This section reports the density of states near the Fermi level, net spin moment per atom and degree of spin polarisation near the Fermi level of 6 crystals of space group Fm-3m. The values were calculated with VASP 6.6.1, using TPSS. The crystal structures used here had previously been relaxed with PBE. The column of mean atomic mass is given for reference and follows from the formula alone. Whether each of these crystals can be synthesised is not established by such calculations. Some are known only as hypothetical structures.

```
crystal    DOS within 0.2 eV of the Fermi level (states/eV per atom)  net moment per atom (μB)  degree of spin polarisation (%)  mean atomic mass (u)
Y2AlFeO6                                                        0.39                     0.100                            100.0                  35.7
Sc2AlFeO6                                                       0.34                     0.100                             98.6                  26.9
Ba2CaOsO6                                                       0.46                     0.200                             90.8                  60.1
La2AlFeO6                                                       0.72                     0.334                             24.8                  45.7
AlFeBi2O6                                                       0.68                     0.359                             17.9                  59.7
Mn3Al                                                           0.83                     0.994                             51.4                  47.9
```

Of the crystals listed, Mn3Al has the highest density of states near the Fermi level, 0.83 states/eV per atom, and Sc2AlFeO6 has the lowest density of states near the Fermi level, 0.34 states/eV per atom. A broad positive relation between density of states near the Fermi level and net spin moment per atom is observed: a higher density of states near the Fermi level mostly goes with a larger net spin moment per atom. This does not hold for La2AlFeO6 compared with AlFeBi2O6. With a higher density of states near the Fermi level, 0.72 states/eV per atom versus 0.68 states/eV per atom, La2AlFeO6 nonetheless has a smaller net spin moment per atom, 0.334 μB versus 0.359 μB. A steady increase of the density of states near the Fermi level is observed on going down the group in Sc2AlFeO6 0.34 states/eV per atom, Y2AlFeO6 0.39 states/eV per atom, La2AlFeO6 0.72 states/eV per atom.